The following table gives the mean nearest-neighbour distance and transverse speed of sound for 8 crystals that contain osmium. Every entry is the result of a SevenNet-0 calculation performed with SevenNet 0.13.0.

| crystal | structure | mean nearest-neighbour distance (Å) | transverse speed of sound (km/s) |
|---|---|---|---|
| Sc2Os2O7 | Fd-3m | 2.038 | 3.019 |
| Os2As2O7 | Fd-3m | 2.039 | 3.195 |
| In2Os2O7 | Fd-3m | 2.051 | 2.721 |
| Os2Sb2O7 | Fd-3m | 2.067 | 2.765 |
| Sr3ZrOsO7 | I4mm | 2.173 | 2.991 |
| La3Fe4Os4B6 | Fmm2 | 2.265 | 2.301 |
| ThOs2Ge2 | I4/mmm | 2.643 | 1.324 |
| HfVMnOs | F-43m | 2.687 | 1.299 |

- Of the crystals in the table, Os2As2O7 has the highest transverse speed of sound, 3.195 km/s, and HfVMnOs the lowest, 1.299 km/s.
- I find that mean nearest-neighbour distance and transverse speed of sound tend to move in opposite directions: where the mean nearest-neighbour distance is larger, the transverse speed of sound is usually lower.
- Consider Sr3ZrOsO7 and In2Os2O7. The mean nearest-neighbour distance is 2.173 Å for Sr3ZrOsO7 and 2.051 Å for In2Os2O7, so Sr3ZrOsO7 has the larger mean nearest-neighbour distance. Its transverse speed of sound, however, is higher: 2.991 km/s, as against 2.721 km/s.
- The 5 crystals that contain oxygen have a mean transverse speed of sound of 2.938 km/s, the others one of 1.641 km/s.